Crystals that contain boron and their calculated density and mean nearest-neighbour distance

The following table holds calculated values. It gives the density and mean nearest-neighbour distance for 13 crystals that contain boron. The calculations used MACE-MPA-0 in MACE. The mean atomic mass is not a result of the calculations. It follows from the formula of each crystal.

| crystal | structure | mean atomic mass (u) | density (g/cm³) | mean nearest-neighbour distance (Å) |
|---|---|---|---|---|
| Fe2CoCuB4 | Imm2 | 34.7 | 7.299 | 1.953 |
| Ir2B | antifluorite | 131.8 | 17.585 | 2.297 |
| Mn2SiB | Pmn2_1 | 37.2 | 6.103 | 2.094 |
| B3Sb2As | I-4m2 | 58.5 | 5.734 | 2.205 |
| Sc5BN6 | R32 | 26.6 | 3.501 | 1.873 |
| Al3In3B2N8 | P3m1 | 34.9 | 5.118 | 1.825 |
| Fe6CoNiB8 | Pm | 33.7 | 7.179 | 1.955 |
| FeNiB | Cm | 41.8 | 7.764 | 2.118 |
| Pd2B | I4/mcm | 74.5 | 10.206 | 2.339 |
| CrB | Pnma | 31.4 | 6.234 | 1.955 |
| BSbO4 | I4_1/amd | 32.8 | 5.853 | 1.588 |
| B5As2P2N | R3m | 28.0 | 4.033 | 1.882 |
| Al2GaB3N6 | P3m1 | 20.0 | 3.942 | 1.660 |

Among these crystals, the density is highest for Ir2B (17.585 g/cm³). It is lowest for Sc5BN6 (3.501 g/cm³). The table shows a tendency. The mean atomic mass mostly grows with the density. Compare Fe2CoCuB4 with B3Sb2As. The density is higher for Fe2CoCuB4 (7.299 g/cm³ against 5.734 g/cm³). The mean atomic mass is lower for Fe2CoCuB4 (34.7 u against 58.5 u). This runs against the tendency. B3Sb2As has heavier atoms than Fe2CoCuB4. One might expect it to be denser. Yet its volume per atom is 16.934 Å³, while that of Fe2CoCuB4 is 7.889 Å³. Because density is mean atomic mass over volume per atom, the extra room makes B3Sb2As less dense. The mean density is 4.149 g/cm³ for the 4 crystals that contain nitrogen. It is 8.217 g/cm³ for all other crystals.

Not every crystal here has necessarily been made. The calculations cannot tell us which ones can be. Some exist only on paper.